**Minimum direct gaps of crystals that contain sulfur**

For 9 crystals that contain sulfur, the minimum direct gaps were calculated with HLE17. The calculations were done in VASP 6.6.1. The table shows the results. A relaxation with r2SCAN+D3(BJ) was done first. The calculations here use the resulting structures. Unlike the other values, the mean atomic mass is not a result of the calculations. It is taken from the formula.

```
crystal   structure  mean atomic mass (u)  minimum direct gap (eV)
H5C9SClO        P-1                    12                      1.5
H2C3S2       P2_1/c                    15                      1.8
C4S3Cl4         P-1                    26                      2.3
ZrTiS6           Pm                    41                      1.0
C4S3Br4         P-1                    42                      1.8
GaS            C2/m                    51                      2.5
ZrS2           R-3m                    52                      1.7
GaInS3       Cmc2_1                    56                      2.3
InS             R3m                    73                      1.3
```

The minimum direct gap ranges from 1.0 eV for ZrTiS6 to 2.5 eV for GaS. There is no obvious pattern linking the minimum direct gap to the mean atomic mass in these data.